**Calculated shear modulus, Debye temperature and longitudinal speed of sound for crystals of space group Cc that contain oxygen**

We calculated the shear modulus, Debye temperature and longitudinal speed of sound of 9 crystals of space group Cc that contain oxygen with PBEsol, using VASP. The results are listed below.

```
crystal    shear modulus (GPa)  elastic Debye temperature (K)  longitudinal speed of sound (km/s)
SiGeSb2O                    16                         203.84                                2.92
SiGeAs2O                    25                         287.66                                3.80
SiGeP2O                     32                         390.51                                4.87
TiGeN2O                     38                         436.96                                6.12
Si2CSO                      53                         603.62                                7.22
Mg2SiGeO6                   72                         648.38                                7.39
ZrSiN2O                     48                         493.05                                7.41
TiSiN2O                     44                         545.98                                7.68
Ti2N2O                      97                         710.16                                8.94
```

There is a tendency for the longitudinal speed of sound to be higher when the Debye temperature is higher. Si2CSO and ZrSiN2O go against this tendency. Si2CSO has the higher Debye temperature (603.62 K against 493.05 K), yet its longitudinal speed of sound is lower: 7.22 km/s against 7.41 km/s. Mg2SiGeO6 is another exception: it has the higher Debye temperature (648.38 K against 545.98 K for TiSiN2O), yet its longitudinal speed of sound is lower (7.39 km/s against 7.68 km/s). The 5 crystals that contain germanium have a mean longitudinal speed of sound of 5.02 km/s, the others a mean of 7.81 km/s. The longitudinal speed of sound is highest for Ti2N2O, at 8.94 km/s, and lowest for SiGeSb2O, at 2.92 km/s.